Density and effective hole mass across crystals that contain silicon

Below are density and effective hole mass of 9 crystals that contain silicon. None of the values is measured. They were computed in VASP 6.6.1 with r2SCAN.

```
crystal,structure,density (g/cm³),hole mass (mₑ)
ZrSiO4,P321,2.50,1.55
Cu2HgSiTe4,Aem2,6.40,0.15
ScNbSi2O8,I-4m2,4.28,2.44
ZnCdSi2As4,I-4,4.88,0.20
SiGe,C2/c,3.92,0.16
La2Ag2Si3O10,I4/mmm,6.52,1.96
Ti3SiO8,Immm,4.25,1.83
Zr2HfSiO8,Pmmm,6.18,2.55
ScInSiGeO7,P1,4.58,2.16
```

At the top of the density range is La2Ag2Si3O10, with 6.52 g/cm³. At the bottom is ZrSiO4, with 2.50 g/cm³. Knowing the effective hole mass of a crystal here says little about its density.